The table below lists the electron affinity, minimum direct gap and ionisation energy of 9 sheets that contain oxygen, calculated with LDA in Quantum ESPRESSO. Before these calculations, all structures had been relaxed with rev-vdW-DF2.

| crystal | form | electron affinity (eV) | minimum direct gap (eV) | ionisation energy (eV) |
|---|---|---|---|---|
| PbO | single layer | 2.33 | 2.6 | 4.9 |
| GePbO2 | 2 layers | 2.88 | 2.5 | 4.8 |
| PbHClO | single layer | 2.98 | 3.3 | 6.2 |
| SnO | 4 layers | 4.06 | 1.7 | 4.5 |
| GeSnO2 | single layer | 4.16 | 2.1 | 5.9 |
| PdSeO3 | 2 layers | 4.45 | 1.2 | 5.4 |
| ZnPtO2 | 2 layers | 5.33 | 0.8 | 6.0 |
| WBr2O2 | 2 layers | 6.41 | 0.7 | 7.0 |
| MoO3 | 2 layers | 7.09 | 2.5 | 8.7 |

Among these crystals, the largest electron affinity belongs to MoO3, at 7.09 eV, and the smallest to PbO, at 2.33 eV. In general, a larger electron affinity goes with a higher ionisation energy in this table, though not in every case. For PdSeO3 and PbHClO, the tendency is reversed. Although PdSeO3 has the larger electron affinity (4.45 eV against 2.98 eV), its ionisation energy of 5.4 eV is lower than that of PbHClO, 6.2 eV.